The table lists the band gaps of 19 crystals of space group C2/c, calculated with HSE06 in VASP 6.6.1. Prior to these calculations, all structures were relaxed with PBE. No calculation is needed for the mean atomic mass, which follows from the composition given by the formula.

```
crystal,mean atomic mass (u),band gap (eV)
Li2TiO3,18.3,3.94
NiH2SO5,19.2,5.26
SiO2,20.0,7.33
NaAlSi2O6,20.2,7.08
FeH2SeO5,24.1,2.11
CoH2SeO5,24.4,3.86
CaNiSi2O6,25.1,5.71
Mg3ZnO4,25.3,4.84
Li2ZrO3,25.5,5.51
Ag2CO3,46.0,2.89
NbAg3O4,60.1,2.28
CuSbS2,62.4,1.83
Ta2O5,63.1,4.52
BaS2,67.2,2.71
AgSbS2,73.4,2.10
KFeTe2,87.5,1.22
AuSbS2,95.7,2.19
Hg2As3I,125.5,1.26
Pb3TeSe2,151.2,0.96
```

The largest band gap in the table belongs to SiO2 (7.33 eV), the smallest band gap to Pb3TeSe2 (0.96 eV). Band gap and mean atomic mass are negatively correlated in this set: crystals whose band gap is larger mostly have a lower mean atomic mass.

Compared with FeH2SeO5, Ta2O5 combines a larger band gap (4.52 eV versus 2.11 eV) with a higher mean atomic mass (63.1 u versus 24.1 u), contrary to the tendency stated above. The comparison of CaNiSi2O6 with Li2TiO3 also departs from the trend. Although the band gap of CaNiSi2O6 is larger (5.71 eV compared with 3.94 eV), its mean atomic mass of 25.1 u is higher than the 18.3 u found for Li2TiO3.